Calculated maximum gap near the Fermi level and substitution energy of point defects in crystals that contain magnesium

The following table gives calculated values of the maximum gap near the Fermi level and substitution energy for 7 point defects in crystals that contain magnesium. All calculations were carried out with PBEsol in GPAW 26.7.0.

| crystal | crystal structure | defect | max. gap near the Fermi level (eV) | substitution energy (eV) |
|---|---|---|---|---|
| MgZn3Se2S2 | P3m1 | Cd-doped, cell of 32 atoms | 1.33 | 0.4 |
| Mg3Ag2Te4 | P-43m | Bi-doped, cell of 36 atoms | 0.56 | 2.0 |
| MgZnCdO3 | Cm | Cl-doped, cell of 24 atoms | 0.63 | 2.1 |
| MgTe | wurtzite | S-doped, cell of 36 atoms | 2.28 | −1.0 |
| Mg2SiSnN4 | I-4 | Ge-doped, cell of 32 atoms | 2.32 | −0.9 |
| Mg2C3 | Pnnm | Y-doped, cell of 40 atoms | 1.33 | −0.2 |
| Mg3CdO4 | Amm2 | Ag-doped, cell of 32 atoms | 1.08 | 2.8 |

In most cases, a crystal with a higher substitution energy than another had a smaller maximum gap near the Fermi level. One exception was Ag-doped Mg3CdO4: its substitution energy was higher than that of Bi-doped Mg3Ag2Te4 (2.8 eV against 2.0 eV), yet its maximum gap near the Fermi level, 1.08 eV, was larger than the 0.56 eV of Bi-doped Mg3Ag2Te4. The largest maximum gap near the Fermi level in the table was that of Ge-doped Mg2SiSnN4, 2.32 eV, and the smallest was that of Bi-doped Mg3Ag2Te4, 0.56 eV. Only neutral defects were considered, with energies defined for exchange of atoms with the pure elements.